# Lattice parameter b and longitudinal speed of sound of crystals of space group Immm

For 15 crystals of space group Immm, lattice parameter b and longitudinal speed of sound were calculated with EAM in LAMMPS, and the table gives the results.

| crystal | b (Å) | longitudinal speed of sound (km/s) |
|---|---|---|
| Ni5Pd2 | 3.565 | 4.8 |
| Fe3Co | 4.030 | 5.9 |
| Fe2NiCu2 | 3.648 | 4.8 |
| ReW3 | 4.421 | 5.4 |
| Co2NiCu2 | 3.580 | 5.3 |
| Ni2Au | 3.574 | 3.6 |
| Fe2Ni3 | 3.588 | 5.1 |
| AlCu2Ag2 | 3.892 | 4.5 |
| CoMo3 | 4.416 | 5.6 |
| NiAg2 | 3.882 | 4.2 |
| Ni2Pd | 3.599 | 4.6 |
| CoNi5Pt2 | 5.113 | 4.7 |
| Ag2Mo | 4.261 | 4.1 |
| AlMo3 | 4.545 | 5.8 |
| Co5NiPt2 | 5.155 | 4.5 |

At the ends of the longitudinal speed of sound range stand Ni2Au, with 3.6 km/s, and Fe3Co, with 5.9 km/s. Knowing the longitudinal speed of sound of a crystal here says little about its lattice parameter b. The longitudinal speed of sound averages 4.3 km/s among the 3 crystals that contain silver and 5.0 km/s among the rest.